**Calculated minimum direct gap, maximum zone-centre phonon frequency without LO shift and minimum optical phonon frequency for crystals of space group Cmmm**

The minimum direct gap, maximum zone-centre phonon frequency without LO shift and minimum optical phonon frequency of 9 crystals of space group Cmmm follow. They were calculated with the unnamed plane-wave code, using PBEsol.

| crystal | minimum direct gap (eV) | max. phonon at Γ, no LO shift (cm⁻¹) | min. optical phonon at Γ (cm⁻¹) |
|---|---|---|---|
| RbKAl2H8 | 2.333 | 1760.1 | -104.1 |
| BaSrO4 | 2.398 | 929.9 | -131.2 |
| SiGeO4 | 3.048 | 870.8 | 179.0 |
| Ti3PbO8 | 0.979 | 757.2 | -61.6 |
| ZrSnO4 | 2.150 | 743.9 | 116.7 |
| Sn3PbO8 | 0.162 | 707.2 | 81.9 |
| LuSc2F9 | 5.587 | 621.9 | 16.4 |
| Sc3InN4 | 0.703 | 619.1 | 136.1 |
| Mg3ZnO4 | 3.352 | 553.0 | 151.6 |

Of all entries, LuSc2F9 has the largest minimum direct gap: 5.587 eV. At the other end is Sn3PbO8, with 0.162 eV. No consistent relation between the minimum direct gap and the minimum optical phonon frequency appears in this set.

In this table a negative frequency stands for an imaginary one. An imaginary frequency means the structure is not stable in this form.